Formation energy and mean nearest-neighbour distance across a set of crystals that contain selenium

Listed below are formation energy and mean nearest-neighbour distance of 10 crystals that contain selenium. Every value was calculated with PBEsol using VASP. These calculations say nothing about whether each crystal can be made, and a few exist only on paper.

| crystal | structure | formation energy (eV/atom) | mean nearest-neighbour distance (Å) |
|---|---|---|---|
| Hg5Se2S3 | Cm | −0.1813 | 2.57 |
| AlHSe2 | Pnma | −0.5050 | 1.93 |
| Zn2Co2TeSeO2 | P3m1 | −0.2888 | 2.08 |
| Zn2SeS | I-42m | −0.7327 | 2.36 |
| CdGeSe3 | R3c | −0.1884 | 2.49 |
| NaLiTeSe | P3m1 | −0.7039 | 2.81 |
| LuAlGa2Se6 | R3 | −0.8072 | 2.54 |
| NbSe2F | Amm2 | −1.0951 | 2.23 |
| Pb6TeSe2S3 | P2/m | −0.4840 | 3.01 |
| GaCdSbSe | R3m | −0.3326 | 2.56 |

With 3.01 Å, Pb6TeSe2S3 has the largest mean nearest-neighbour distance in the table, while AlHSe2 has the smallest, 1.93 Å. Comparing the formation energy with the mean nearest-neighbour distance row by row gives no clear pattern.